For 11 point defects in crystals that contain antimony, UPET 0.3.1 calculations at the PET-OMat-S level give the maximum shift of a host atom and outward shift of the neighbours shown below.

| crystal | crystal structure | defect | max. shift of a host atom (Å) | mean outward shift of neighbours (Å) |
|---|---|---|---|---|
| Sb2AsNF | C2/m | Sb vacancy (next to 3 N), cell of 29 atoms | 1.797 | 0.627 |
| LiSn2SbO6 | R3 | Sn vacancy (site 2 of 2), cell of 29 atoms | 0.864 | 0.296 |
| Li2BiSbO6 | R3 | Li-on-Bi antisite, cell of 40 atoms | 0.706 | −0.079 |
| Al4Sb2AsP | Cm | Sb vacancy (site 2 of 2), cell of 31 atoms | 0.697 | −0.238 |
| Al2Ga3Sb5 | Cm | Sb vacancy (site 4 of 5), cell of 29 atoms | 0.671 | −0.267 |
| Ga2SbAs | Pmm2 | Sb vacancy (site 2 of 2), cell of 23 atoms | 0.663 | −0.170 |
| AlGa4Sb5 | R3m | Sb vacancy (site 5 of 5), cell of 29 atoms | 0.567 | −0.290 |
| Al3Ga3SbAs5 | P3m1 | As vacancy (site 2 of 5), cell of 35 atoms | 0.367 | −0.189 |
| Mg3SbAs | Pmm2 | As vacancy, cell of 29 atoms | 0.287 | −0.028 |
| Al3InSbAs2P | Amm2 | In-on-Al antisite (next to 2 As, 2 P and 2 Sb), cell of 32 atoms | 0.209 | 0.157 |
| Al3InSb4 | P-43m | Al-on-In antisite, cell of 32 atoms | 0.122 | −0.122 |

Sorting by maximum shift of a host atom leaves the outward shift of the neighbours without a clear pattern. Maximum shift of a host atom ranges from 0.122 Å for the Al-on-In antisite in Al3InSb4 to 1.797 Å for the Sb vacancy in Sb2AsNF.